# Volume per atom and density of crystals that contain tin

Here are 13 crystals that contain tin together with their volume per atom and density. These values are calculated, not measured: the method is PBE, and the program is VASP. The mean atomic mass listed here follows from the formula and does not depend on the calculations.

```
crystal              mean atomic mass (u)  volume per atom (Å³)  density (g/cm³)
Mg3SnO4 (Cmmm)                         32                  11.6             4.57
Sn2CO2 (I-4m2)                         56                  15.1             6.19
Si5Ge5Sn2 (P3m1)                       62                  24.2             4.23
Si9GeSn6 (R3m)                         65                  26.1             4.13
Ti2SnPb3O9 (Pmm2)                      65                  14.6             7.42
CdSnO2 (I4mm)                          66                  18.9             5.79
Mg3Sn2PbSe3S3 (Cm)                     71                  23.4             5.03
Cu2HgSnS4 (I-42m)                      72                  22.0             5.42
Ni3Sn (Pmmn)                           74                  13.0             9.41
MgSnTeS (P4/mmm)                       76                  26.1             4.82
Zn3Sn2PbAs6 (P-4m2)                    91                  26.8             5.63
HfGe3Sn4 (P3m1)                       109                  31.4             5.75
SrSnBi2 (I4/mmm)                      156                  32.0             8.09
```

If we sort by volume per atom, SrSnBi2 comes out on top with 32.0 Å³ and Mg3SnO4 ends up last with 11.6 Å³. Comparing the columns, crystals with a higher mean atomic mass mostly have a larger volume per atom as well. An exception appears with Ni3Sn and Si5Ge5Sn2. Although Ni3Sn has the higher mean atomic mass (74 u against 62 u), its volume per atom of 13.0 Å³ is smaller than the 24.2 Å³ of Si5Ge5Sn2. Among the crystals, 4 contain oxygen. Their volume per atom averages 15.0 Å³, and that of the other crystals averages 25.0 Å³.